**Table of density, formation energy and mean nearest-neighbour distance for crystals that contain calcium**

The density, formation energy and mean nearest-neighbour distance given here for 10 crystals that contain calcium are calculated values (PBEsol, GPAW 26.7.0). Unlike the other columns, the mean atomic mass was derived from the formula.

| crystal | density (g/cm³) | mean atomic mass (u) | formation energy (eV/atom) | mean nearest-neighbour distance (Å) |
|---|---|---|---|---|
| CaF2 (fluorite) | 3.248 | 26.0 | -3.938 | 2.349 |
| CaMg2SbN (P4/mmm) | 4.066 | 44.9 | -0.820 | 2.410 |
| CaInAsSe (R3m) | 4.097 | 77.2 | -0.853 | 2.690 |
| CaGe2 (CdI2 type) | 4.530 | 61.8 | -0.498 | 2.694 |
| CaGa2C2 (P2/m) | 4.564 | 40.7 | 0.548 | 2.126 |
| CaGaAgSb2 (P3m1) | 5.878 | 92.2 | -0.347 | 2.796 |
| SrCaScReO6 (R-3m) | 6.062 | 45.5 | -2.707 | 2.102 |
| CaZn5 (P6/mmm) | 6.069 | 61.2 | -0.227 | 2.654 |
| CaZn2Cu3 (Cmmm) | 6.484 | 60.2 | -0.189 | 2.581 |
| CaHgAs (P6_3/mmc) | 7.431 | 105.2 | -0.570 | 2.938 |

Of the crystals in the table, CaHgAs has the largest mean nearest-neighbour distance (2.938 Å) and SrCaScReO6 the smallest mean nearest-neighbour distance (2.102 Å). A higher mean atomic mass is mostly accompanied by a larger mean nearest-neighbour distance in this table. SrCaScReO6 and CaF2 do not follow this trend. SrCaScReO6 has the higher mean atomic mass (45.5 u against 26.0 u), but its mean nearest-neighbour distance is smaller (2.102 Å against 2.349 Å). Synthesizability is not addressed by calculations of this type, and some of these crystals are hypothetical.